Crystals of space group Pmm2 that contain nitrogen: density and volume per atom

The density and volume per atom given here for 8 crystals of space group Pmm2 that contain nitrogen are computed values. They come from PBEsol calculations carried out with VASP. The mean atomic mass in the table comes from the formula alone. No calculation was needed for it.

```
crystal	density (g/cm³)	mean atomic mass (u)	volume per atom (Å³)
AlBSbN	4.988	43.39	14.45
AlGa2InAs2N2	5.511	57.39	17.29
WMo3N4	10.986	65.96	9.97
Ta2CrWN4	13.601	81.72	9.98
HfTaW2N4	15.436	97.89	10.53
Nb4CN3	8.201	53.21	10.77
Ta2NbN3	12.225	82.80	11.25
In4SbN3	6.845	77.88	18.89
```

The density generally decreases with increasing volume per atom. This holds for most, though not necessarily all, of the crystals. The trend does not hold for HfTaW2N4 and WMo3N4. HfTaW2N4 has a larger volume per atom than WMo3N4 (10.53 Å³ and 9.97 Å³). Its density of 15.436 g/cm³ is still higher than the 10.986 g/cm³ of WMo3N4. HfTaW2N4 has more volume per atom than WMo3N4 but is still the denser crystal. This follows entirely from its heavier atoms. The mean atomic mass of HfTaW2N4 is 97.89 u, while that of WMo3N4 is 65.96 u. Averaged over the 3 crystals that contain tungsten, the volume per atom is 10.16 Å³. Averaged over the rest, it is 14.53 Å³. The volume per atom of In4SbN3 is the largest in this set, at 18.89 Å³. At the other end, WMo3N4 has a volume per atom of 9.97 Å³.